### Values of density of states near the Fermi level and mean nearest-neighbour distance for crystals that contain tellurium

Listed here are 9 crystals that contain tellurium together with their density of states near the Fermi level and mean nearest-neighbour distance. All values were obtained from rev-vdW-DF2 calculations carried out in VASP 6.6.1.

\begin{tabular}{lrrr}
\hline
crystal & structure & DOS within 0.2 eV of the Fermi level (states/eV per atom) & mean nearest-neighbour distance (Å) \\
\hline
Te2C & CdI2 type & 0.635 & 2.487 \\
PtWTe2Se2 & Pm & 0.419 & 2.554 \\
TaNbTe2S2 & P3m1 & 1.070 & 2.587 \\
ZrNbTe2S2 & P2/m & 0.533 & 2.616 \\
HfTeS & P2\_1/m & 0.128 & 2.647 \\
Cu2HgPbTe4 & I-42m & 0.324 & 2.663 \\
FeTe & rock salt & 2.330 & 2.700 \\
ReSnTe3Se & P3m1 & 0.664 & 2.808 \\
MgGe2SnTe5 & P3m1 & 0.625 & 2.935 \\
\hline
\end{tabular}

A trend linking the mean nearest-neighbour distance to the density of states near the Fermi level cannot be discerned among these values.